**Cohesive energy and density across crystals of two elements**

Each row is one of 8 crystals of two elements. The columns give cohesive energy and density. Every value was calculated with PBE+D3(BJ), using the unnamed plane-wave code.

| crystal | cohesive energy (eV/atom) | density (g/cm³) |
|---|---|---|
| MgF2 (Pa-3) | 4.9 | 3.4 |
| TiS2 (P-3m1) | 5.5 | 3.5 |
| CoSi2 (fluorite) | 5.6 | 5.1 |
| AlCl3 (C2/m) | 3.7 | 2.5 |
| AlIr (CsCl type) | 6.9 | 13.7 |
| ZnS (P6_3mc) | 3.2 | 4.2 |
| Ti3Al (P6_3/mmc) | 5.7 | 4.5 |
| HfO2 (Pca2_1) | 7.9 | 10.4 |

For cohesive energy, HfO2 leads with 7.9 eV/atom. ZnS comes last with 3.2 eV/atom. The trend is positive. A higher cohesive energy usually comes with a higher density. The trend fails for MgF2 and ZnS. By cohesive energy, MgF2 is ahead: 4.9 eV/atom against 3.2 eV/atom. By density, the result is lower for MgF2: 3.4 g/cm³ against 4.2 g/cm³.